This table reports calculated maximum atomic spin moment and mean nearest-neighbour distance for 8 crystals that contain silicon. The calculations used PBE in VASP 6.6.1. The calculations say nothing about whether all of these crystals can be made, and some of them exist only on paper.

| crystal | structure | max. spin moment of an atom (μB) | mean nearest-neighbour distance (Å) |
|---|---|---|---|
| Mn2FeSiC | P4/mmm | 1.09 | 2.02 |
| TmNi2Si2 | I4/mmm | 1.41 | 2.45 |
| Co7Si4 | P-6m2 | 0.87 | 2.29 |
| NaTiSi2O6 | C2/c | 0.84 | 1.75 |
| Fe6SiGe | P4/mmm | 2.16 | 2.53 |
| PrCo2Si2 | I4/mmm | 1.85 | 2.44 |
| La4MnFeRu2Si4 | I-42m | 2.30 | 2.63 |
| YAlFe3Si | P6_3/mmc | 1.73 | 2.52 |

The smallest mean nearest-neighbour distance in the table is that of NaTiSi2O6 (1.75 Å), and the largest mean nearest-neighbour distance is that of La4MnFeRu2Si4 (2.63 Å). Crystals with a larger mean nearest-neighbour distance tend to have a larger maximum atomic spin moment. TmNi2Si2 and PrCo2Si2 depart from this tendency. TmNi2Si2 has the larger mean nearest-neighbour distance (2.45 Å against 2.44 Å), yet its maximum atomic spin moment (1.41 μB) is smaller than that of PrCo2Si2 (1.85 μB).